Maximum shift of a host atom and gap between filled and empty levels of oxygen interstitials in crystals that contain oxygen

For 9 oxygen interstitials in crystals that contain oxygen, r2SCAN calculations in the unnamed plane-wave code yield the maximum shift of a host atom and gap between filled and empty levels shown in the table.

| crystal | crystal structure | defect | max. shift of a host atom (Å) | gap between filled and empty levels (eV) |
|---|---|---|---|---|
| LiNO3 | R-3c | O interstitial, cell of 31 atoms | 0.390 | 2.77 |
| ScTaPb2O6 | Amm2 | O interstitial, cell of 31 atoms | 0.750 | 3.14 |
| SiGe3O8 | C2 | O interstitial, cell of 25 atoms | 0.666 | 3.67 |
| Ga3PO7 | R3m | O interstitial, cell of 34 atoms | 0.659 | 3.13 |
| Li2PdO2 | Immm | O interstitial, cell of 46 atoms | 0.348 | 0.98 |
| ZrHfO4 | I-4m2 | O interstitial, cell of 31 atoms | 0.721 | 4.83 |
| In2O3 | Ia-3 | O interstitial, cell of 41 atoms | 1.008 | 1.37 |
| SnO2 | P4_2/mnm | O interstitial, cell of 25 atoms | 0.720 | 1.79 |
| MgNiO3 | R-3 | O interstitial, cell of 41 atoms | 0.755 | 1.48 |

In this set the gap between filled and empty levels does not follow the maximum shift of a host atom in any clear way. Similar maximum shifts of a host atom, 0.750 Å for the O interstitial in ScTaPb2O6 and 0.755 Å for the O interstitial in MgNiO3, go with distinct gaps between filled and empty levels, 3.14 eV and 1.48 eV.